# Calculated maximum zone-centre phonon frequency without LO shift, lattice parameter a and minimum direct gap for crystals of space group P2/m that contain oxygen

For 6 crystals of space group P2/m that contain oxygen, the maximum zone-centre phonon frequency without LO shift, lattice parameter a and minimum direct gap were calculated with LDA in VASP 6.6.1 and are given in the table. Unlike the other values, the mean atomic mass is obtained from the formula alone.

| crystal | max. phonon at Γ, no LO shift (cm⁻¹) | a (Å) | minimum direct gap (eV) | mean atomic mass (u) |
|---|---|---|---|---|
| ZrHf3O8 | 810.65 | 4.7873 | 3.736 | 63 |
| ZrTi3O8 | 811.02 | 4.6098 | 2.002 | 30 |
| ScInCu2O4 | 697.63 | 5.6013 | 1.583 | 44 |
| ZrGe3O8 | 818.98 | 4.4906 | 1.474 | 36 |
| ZrSi3O8 | 930.81 | 4.3077 | 1.224 | 25 |
| GaInCu2O4 | 706.26 | 5.4139 | 0.813 | 47 |

A lattice parameter a of 5.6013 Å is calculated for ScInCu2O4, the largest value in the table. The smallest, 4.3077 Å, belongs to ZrSi3O8. The order of the crystals by maximum zone-centre phonon frequency without LO shift is the exact reverse of their order by lattice parameter a.